The table lists change in volume per atom, maximum gap near the Fermi level and distance to the site's neighbours for 10 point defects in crystals that contain sulfur, calculated with PBE+D3(BJ) in VASP 6.6.1.

\begin{tabular}{lrrrrr}
\hline
crystal & crystal structure & defect & change in volume (\%) & max. gap near the Fermi level (eV) & mean distance to neighbours (Å) \\
\hline
SnSeS & P3m1 & Br-doped, +0.75\% biaxial strain in the (0001) plane, cell of 27 atoms & 2.1 & 0.79 & 2.9047 \\
Sn3Se4S2 & P3m1 & 12.5\% Cl & 1.6 & 0.39 & 2.7987 \\
GaIn3Se2S2 & R3m & Te-doped, cell of 32 atoms & 1.4 & 0.54 & 2.7872 \\
Sb4S4I3Br & Pm & Cl-doped, cell of 24 atoms & 0.6 & 1.32 & 2.8546 \\
WS2 & P6\_3/mmc & Ta-doped, cell of 24 atoms & 0.4 & 0.72 & 2.4337 \\
WMo2Se3S3 & Cm & Sb-doped, cell of 27 atoms & 0.3 & 0.59 & 2.7333 \\
ZrPtS4 & P3m1 & 25\% Cl & -0.5 & 0.46 & 2.6445 \\
W4SeS7 & Cm & P-doped, cell of 24 atoms & -0.8 & 0.58 & 2.4205 \\
WMoSe2S2 & Pm & As-doped, cell of 24 atoms & -1.3 & 0.45 & 2.5207 \\
HfSn2S6 & C2/m & As-doped, cell of 27 atoms & -1.6 & 0.23 & 2.7008 \\
\hline
\end{tabular}

- On the whole, change in volume per atom and distance to the site's neighbours rise together in this table: where the change in volume per atom is larger, the distance to the site's neighbours is mostly larger too.
- A departure from this pattern is seen for Ta-doped WS2 and As-doped HfSn2S6. Their changes in volume per atom are 0.4 % and -1.6 %, so Ta-doped WS2 has the larger change in volume per atom, but the distances to the site's neighbours are 2.4337 Å and 2.7008 Å, so the distance to the site's neighbours of Ta-doped WS2 is smaller.
- In distance to the site's neighbours, the table spans from P-doped W4SeS7, at 2.4205 Å, up to Br-doped SnSeS, at 2.9047 Å.